# Screening of crystals that contain lead: density, band gap and mean nearest-neighbour distance

The table below lists the density, band gap and mean nearest-neighbour distance of 6 crystals that contain lead, calculated with PBE+D3 in Quantum ESPRESSO 7.5.

```json
[
  {"crystal": "K2ZnPbAs2", "structure": "P-6m2", "density (g/cm³)": 4.4, "band gap (eV)": 0.0, "mean nearest-neighbour distance (Å)": 3.01},
  {"crystal": "RbInPbP2", "structure": "P-4m2", "density (g/cm³)": 4.3, "band gap (eV)": 0.0, "mean nearest-neighbour distance (Å)": 2.93},
  {"crystal": "ZnPb3O4", "structure": "P4mm", "density (g/cm³)": 8.4, "band gap (eV)": 1.6, "mean nearest-neighbour distance (Å)": 2.23},
  {"crystal": "Mg2Pb", "structure": "antifluorite", "density (g/cm³)": 5.3, "band gap (eV)": 0.0, "mean nearest-neighbour distance (Å)": 2.96},
  {"crystal": "SiPbC2", "structure": "P-4m2", "density (g/cm³)": 7.8, "band gap (eV)": 1.0, "mean nearest-neighbour distance (Å)": 2.02},
  {"crystal": "ZnPbTe2", "structure": "P-4m2", "density (g/cm³)": 5.9, "band gap (eV)": 0.3, "mean nearest-neighbour distance (Å)": 2.80}
]
```

The mean nearest-neighbour distance ranges from 2.02 Å for SiPbC2 to 3.01 Å for K2ZnPbAs2. On the whole, a larger band gap is accompanied by a smaller mean nearest-neighbour distance. ZnPb3O4 and SiPbC2 go against this tendency. ZnPb3O4 has the larger band gap of the two (1.6 eV against 1.0 eV). Yet its mean nearest-neighbour distance is larger: 2.23 Å against 2.02 Å.